The electron affinity, ionisation energy, surface energy and band gap of 11 films with (11-20) faces that contain selenium were calculated with PBE. The program was Quantum ESPRESSO 7.5. The results are in the table.

```
crystal             crystal structure   film  electron affinity (eV)  ionisation energy (eV)  surface energy (J/m²)  band gap (eV)
Sn2Pb3Se3S2(11-20)               R-3m  6.4 Å                     4.0                   4.246                  0.450          0.288
Sn5Se3S2(11-20)                  R-3m  6.3 Å                     4.1                   4.492                  0.406          0.407
GeSn4Te4Se(11-20)                 R3m  6.6 Å                     4.2                   4.633                  0.302          0.481
Sc2SeC(11-20)                     R3m  7.6 Å                     2.9                   3.897                  0.666          0.979
Sn2Pb3SeS4(11-20)                 R3m  8.5 Å                     3.3                   4.476                  0.180          1.131
Zn2TeSe(11-20)                    R3m  8.4 Å                     3.8                   5.442                  0.223          1.670
MgZn4Se4S(11-20)                  R3m  6.1 Å                     3.7                   5.806                  0.362          2.125
ZnCd2SeS2(11-20)                 P3m1  4.1 Å                     3.8                   5.954                  0.260          2.143
Zn5TeSe2S2(11-20)                 R3m  4.0 Å                     3.2                   5.855                  0.186          2.660
Zn5Se2S3(11-20)                   R3m  3.9 Å                     3.3                   6.044                  0.253          2.770
Mg5Se2S3(11-20)                   R3m  8.2 Å                     3.3                   6.295                  0.477          3.006
```

Of all the crystals, Mg5Se2S3(11-20) has the largest band gap. It is 3.006 eV. At the other end stands Sn2Pb3Se3S2(11-20), with 0.288 eV. Sort the crystals by band gap. The ionisation energy then mostly grows as well. So a larger band gap tends to mean a higher ionisation energy. The trend fails for Sc2SeC(11-20) and Sn5Se3S2(11-20). Their band gap values are 0.979 eV and 0.407 eV. Their ionisation energy values are 3.897 eV and 4.492 eV. The ionisation energy of Sc2SeC(11-20) is lower, although its band gap is larger.